# Computed formation energy and density for crystals of space group I4/mmm

Below are 10 crystals of space group I4/mmm with their formation energy and density. The values come from calculations with PBE, run in VASP.

| crystal | formation energy (eV/atom) | density (g/cm³) |
|---|---|---|
| Ca2Bi | -0.7715 | 4.8 |
| Sc2BC2 | -0.6223 | 3.5 |
| Rb5H4Cl | -0.4618 | 2.2 |
| SrAg2Si2 | -0.3003 | 5.8 |
| YGaIn2N4 | -0.2336 | 7.2 |
| In2Ag | 0.0155 | 8.0 |
| In3Ag | 0.0433 | 7.7 |
| CuSn2 | 0.0912 | 7.5 |
| AlSn2 | 0.1308 | 6.0 |
| HgSb3 | 0.2247 | 8.7 |

Most pairs of crystals follow one pattern. The one with the higher formation energy also has the higher density. An exception is AlSn2. It has a higher formation energy than In2Ag (0.1308 eV/atom and 0.0155 eV/atom), yet a lower density (6.0 g/cm³ and 8.0 g/cm³). Rb5H4Cl against Ca2Bi is a further exception. For Rb5H4Cl the formation energy is -0.4618 eV/atom, for Ca2Bi it is -0.7715 eV/atom, so Rb5H4Cl has the higher formation energy. The density of Rb5H4Cl is 2.2 g/cm³, which is lower than 4.8 g/cm³.